**Defect formation energy, outward shift of the neighbours, maximum shift of a host atom and density of states near the Fermi level of phosphorus vacancies**

Calculations with PBE, run in VASP, provide the defect formation energy, outward shift of the neighbours, maximum shift of a host atom and density of states near the Fermi level of the 11 phosphorus vacancies listed below.

```json
[
  {"crystal": "ScP", "crystal structure": "rock salt", "defect": "P vacancy, cell of 31 atoms", "defect formation energy (eV)": -0.23, "mean outward shift of neighbours (Å)": 0.077, "max. shift of a host atom (Å)": 0.1, "DOS within 0.4 eV of the Fermi level (states/eV per atom)": 0.25},
  {"crystal": "AlIn2P3", "crystal structure": "P-3m1", "defect": "P vacancy (next to 6 In), cell of 23 atoms", "defect formation energy (eV)": -0.16, "mean outward shift of neighbours (Å)": 0.099, "max. shift of a host atom (Å)": 0.1, "DOS within 0.4 eV of the Fermi level (states/eV per atom)": 0.31},
  {"crystal": "CaAg2P2", "crystal structure": "I4/mmm", "defect": "P vacancy, cell of 24 atoms", "defect formation energy (eV)": 0.10, "mean outward shift of neighbours (Å)": -0.168, "max. shift of a host atom (Å)": 0.2, "DOS within 0.4 eV of the Fermi level (states/eV per atom)": 0.26},
  {"crystal": "CuSi2P3", "crystal structure": "P3m1", "defect": "P vacancy (next to 1 Cu and 3 Si), cell of 23 atoms", "defect formation energy (eV)": 1.04, "mean outward shift of neighbours (Å)": -0.188, "max. shift of a host atom (Å)": 0.4, "DOS within 0.4 eV of the Fermi level (states/eV per atom)": 0.30},
  {"crystal": "In4P3N", "crystal structure": "P-43m", "defect": "P vacancy, cell of 31 atoms", "defect formation energy (eV)": 1.75, "mean outward shift of neighbours (Å)": -0.191, "max. shift of a host atom (Å)": 0.2, "DOS within 0.4 eV of the Fermi level (states/eV per atom)": 0.14},
  {"crystal": "KYPt2P2", "crystal structure": "Pmm2", "defect": "P vacancy (site 1 of 2), cell of 23 atoms", "defect formation energy (eV)": 1.86, "mean outward shift of neighbours (Å)": 0.357, "max. shift of a host atom (Å)": 0.6, "DOS within 0.4 eV of the Fermi level (states/eV per atom)": 0.45},
  {"crystal": "Mg2Ni3P", "crystal structure": "R-3m", "defect": "P vacancy, cell of 23 atoms", "defect formation energy (eV)": 2.65, "mean outward shift of neighbours (Å)": 0.049, "max. shift of a host atom (Å)": 0.1, "DOS within 0.4 eV of the Fermi level (states/eV per atom)": 0.48},
  {"crystal": "TaWMoP3", "crystal structure": "P3m1", "defect": "P vacancy (next to 3 Mo and 3 Ta), cell of 23 atoms", "defect formation energy (eV)": 3.40, "mean outward shift of neighbours (Å)": 0.005, "max. shift of a host atom (Å)": 0.1, "DOS within 0.4 eV of the Fermi level (states/eV per atom)": 0.52},
  {"crystal": "Na2Re2AsP", "crystal structure": "P4mm", "defect": "P vacancy, +3% biaxial strain in the (001) plane, cell of 23 atoms", "defect formation energy (eV)": 3.60, "mean outward shift of neighbours (Å)": -0.265, "max. shift of a host atom (Å)": 0.5, "DOS within 0.4 eV of the Fermi level (states/eV per atom)": 0.60},
  {"crystal": "RuMoP", "crystal structure": "P-62m", "defect": "P vacancy (9-fold site), cell of 26 atoms", "defect formation energy (eV)": 3.65, "mean outward shift of neighbours (Å)": -0.123, "max. shift of a host atom (Å)": 0.4, "DOS within 0.4 eV of the Fermi level (states/eV per atom)": 0.78},
  {"crystal": "ScRuP", "crystal structure": "P-62m", "defect": "P vacancy (next to 3 Ru and 6 Sc), cell of 26 atoms", "defect formation energy (eV)": 4.45, "mean outward shift of neighbours (Å)": 0.001, "max. shift of a host atom (Å)": 0.2, "DOS within 0.4 eV of the Fermi level (states/eV per atom)": 0.50}
]
```

As a rule, those crystals whose density of states near the Fermi level is higher also have a defect formation energy that is higher. An exception is the P vacancy in AlIn2P3 compared with the P vacancy in In4P3N. Its density of states near the Fermi level is higher: 0.31 states/eV per atom versus 0.14 states/eV per atom. Its defect formation energy is lower: −0.16 eV versus 1.75 eV. The defect formation energy ranges from −0.23 eV for the P vacancy in ScP to 4.45 eV for the P vacancy in ScRuP. All defects considered are neutral, with energies given for atoms exchanged with the pure elements.